# Table of electron affinity and ionisation energy for films that contain zinc

12 films that contain zinc listed. Their electron affinity and ionisation energy were calculated with PBEsol, run in SIESTA 5.4.2. Note on geometry. Relaxed earlier with PBE, a different method.

<table>
<tr><th>crystal</th><th>crystal structure</th><th>film</th><th>electron affinity (eV)</th><th>ionisation energy (eV)</th></tr>
<tr><td>CaZn2Sb2(11-20)</td><td>P-3m1</td><td>4.5 Å</td><td>3.104</td><td>4.62</td></tr>
<tr><td>Ba2ZnMoO6(110)</td><td>Fm-3m</td><td>11.6 Å</td><td>3.293</td><td>5.18</td></tr>
<tr><td>Zn4CdSeS4(11-20)</td><td>R3m</td><td>3.9 Å</td><td>3.312</td><td>6.26</td></tr>
<tr><td>Zn4CdSe5(100)</td><td>I-4m2</td><td>4.1 Å</td><td>3.432</td><td>5.84</td></tr>
<tr><td>Zn2Cd3Se3S2(010)</td><td>Cm</td><td>4.2 Å</td><td>3.602</td><td>6.02</td></tr>
<tr><td>ZnCd4Te5(100)</td><td>Imm2</td><td>6.9 Å</td><td>3.611</td><td>5.26</td></tr>
<tr><td>Zn4CdTeS4(010)</td><td>R3m</td><td>6.0 Å</td><td>3.618</td><td>5.68</td></tr>
<tr><td>ScZnInO4(11-20)</td><td>R3m</td><td>5.2 Å</td><td>3.645</td><td>5.31</td></tr>
<tr><td>ZnCdSeS(11-20)</td><td>P3m1</td><td>8.2 Å</td><td>4.014</td><td>5.98</td></tr>
<tr><td>ZnWO4(001)</td><td>P2/c</td><td>10.0 Å</td><td>4.408</td><td>7.55</td></tr>
<tr><td>ZnAlInO4(11-20)</td><td>R3m</td><td>4.9 Å</td><td>4.425</td><td>5.66</td></tr>
<tr><td>ZnSiSb2(11-20)</td><td>R3m</td><td>8.6 Å</td><td>4.450</td><td>4.52</td></tr>
</table>

ZnSiSb2(11-20) has the largest electron affinity in the table, 4.450 eV. CaZn2Sb2(11-20) has the smallest, 3.104 eV. Checked electron affinity against ionisation energy. No clear relation in this set. Close in electron affinity, not in ionisation energy. ZnWO4(001): 4.408 eV and 7.55 eV. ZnSiSb2(11-20): 4.450 eV and 4.52 eV.